## Calculated volume per atom and density of crystals of space group Pmm2 that contain oxygen

The table below collects the calculated volume per atom and density of 19 crystals of space group Pmm2 that contain oxygen, obtained with MACE-MPA-0+D3(BJ) in MACE. Mean atomic masses are taken from the formula rather than from the calculations.

| crystal | mean atomic mass (u) | volume per atom (Å³) | density (g/cm³) |
|---|---|---|---|
| Mg2ZrTiO6 | 28 | 13.7 | 3.433 |
| Ca2ScNbO6 | 31 | 13.5 | 3.860 |
| MgZn3O4 | 36 | 12.1 | 4.887 |
| CaZn3O4 | 38 | 13.3 | 4.695 |
| Sr2ScNbO6 | 41 | 13.6 | 4.981 |
| Sr2ZrGeO6 | 44 | 13.1 | 5.523 |
| TaVO5 | 45 | 13.2 | 5.601 |
| ZrSnO4 | 46 | 12.8 | 5.909 |
| ZrTiSn2O6 | 47 | 14.2 | 5.531 |
| LiZr2BiO6 | 49 | 14.5 | 5.653 |
| Ba2ScNbO6 | 51 | 14.4 | 5.880 |
| BaZr2SnO6 | 53 | 15.1 | 5.881 |
| MgCd2SnO4 | 54 | 15.8 | 5.665 |
| Zn2Cd2GePbO8 | 55 | 12.9 | 7.031 |
| Ba2HfTiO6 | 60 | 13.9 | 7.128 |
| ZrHf3O8 | 63 | 11.2 | 9.347 |
| Hf3SnO8 | 65 | 11.2 | 9.700 |
| ZrGePb2O6 | 67 | 14.1 | 7.952 |
| BaHf2SnO6 | 71 | 14.6 | 8.068 |

Across these crystals, the mean atomic mass does not follow the volume per atom in any evident way. Splitting the table, the 4 crystals that contain barium average 14.5 Å³ in volume per atom, and the rest 13.3 Å³. In the series Ca2ScNbO6 13.5 Å³, Sr2ScNbO6 13.6 Å³, Ba2ScNbO6 14.4 Å³, the volume per atom increases steadily from one member to the next.